**Results for the minimum direct gaps of crystals with the rock-salt structure**

For 8 crystals with the rock-salt structure, the minimum direct gaps were computed at the PBEsol level with Elk. The values are given in the table. The calculations were carried out on structures relaxed with r2SCAN. The mean atomic mass in the table was obtained directly from the formula and not from the calculations.

\begin{tabular}{lrr}
\hline
crystal & mean atomic mass (u) & minimum direct gap (eV) \\
\hline
AgBr & 93.89 & 2.373 \\
AlN & 20.49 & 5.772 \\
NaF & 20.99 & 6.386 \\
PbTe & 167.40 & 0.734 \\
AgCl & 71.66 & 2.849 \\
SrSe & 83.30 & 2.707 \\
AgI & 117.39 & 2.198 \\
KBr & 59.50 & 4.274 \\
\hline
\end{tabular}

Among these crystals, the minimum direct gap was largest for NaF, with 6.386 eV, and smallest for PbTe, with 0.734 eV. The data showed a general tendency for the mean atomic mass to be lower where the minimum direct gap was larger. Against this tendency, the minimum direct gap of NaF (6.386 eV) exceeded that of AlN (5.772 eV), while the mean atomic mass of NaF, at 20.99 u, was higher than that of AlN, at 20.49 u.